Films that contain lutetium: electron affinity and minimum direct gap

The table lists electron affinity and minimum direct gap for 11 films that contain lutetium. All values are calculated with HSE06@PBE in GPAW. Before these calculations, all structures were relaxed with PBEsol.

```
crystal          crystal structure    film  electron affinity (eV)  minimum direct gap (eV)
KLuF4(11-20)                  R-3m   3.9 Å                   1.108                    8.932
LaLuO3(11-20)                 P3m1   7.5 Å                   1.125                    4.712
LaLuY2O6(11-20)               P3m1   5.5 Å                   1.244                    4.166
LuYO3(11-20)                  P3m1   7.2 Å                   1.453                    4.517
LuF3(10-10)                  P-3m1   9.9 Å                   1.699                    9.543
CsLuS2(11-20)             P6_3/mmc   3.9 Å                   1.737                    4.032
Lu2Si2O7(110)                 C2/m  10.6 Å                   2.109                    5.927
LuPO4(110)                I4_1/amd   9.6 Å                   2.367                    6.530
Lu2O3(0001)                  P-3m1   5.7 Å                   2.617                    5.608
LuNbO4(110)               I4_1/amd   7.6 Å                   3.084                    5.623
Li2LuBiS4(010)                C2/m   9.6 Å                   3.557                    2.132
```

Electron affinity ranges from 1.108 eV for KLuF4(11-20) to 3.557 eV for Li2LuBiS4(010). In this table, minimum direct gap does not follow electron affinity in any clear way. Similar electron affinity, different minimum direct gap: KLuF4(11-20) has 1.108 eV and 8.932 eV, LaLuO3(11-20) has 1.125 eV and 4.712 eV.